# Crystals that contain indium: Young's modulus and Poisson's ratio

For 13 crystals that contain indium, the Young's modulus and Poisson's ratio given below were obtained from PBEsol calculations carried out in SIESTA.

```
crystal               Young's modulus (GPa)  Poisson's ratio
Sc2InN3 (P-3m1)                      312.21           0.2388
TiInFeCo (F-43m)                     246.68           0.2916
InPt3 (Cu3Au type)                   208.13           0.3474
ZnIn2O4 (spinel)                     151.22           0.3312
MgIn4CdO8 (F-43m)                    129.52           0.3469
In2CdO4 (spinel)                     114.17           0.3604
AlInF6 (R-3)                          90.37           0.1739
Li2InAu (F-43m)                       65.22           0.3375
ZnInCdCuS4 (I-4)                      64.65           0.3444
InAlSb2 (R3m)                         63.59           0.2810
KInSn (half-Heusler)                  37.08           0.2632
InPS4 (I-4)                           35.45           0.2833
InAgO (C2/c)                          24.52           0.4277
```

With 0.4277, InAgO has the highest Poisson's ratio of all entries, whereas the Poisson's ratio of AlInF6, 0.1739, is the lowest. Young's modulus and Poisson's ratio do not appear to be related in any clear way here.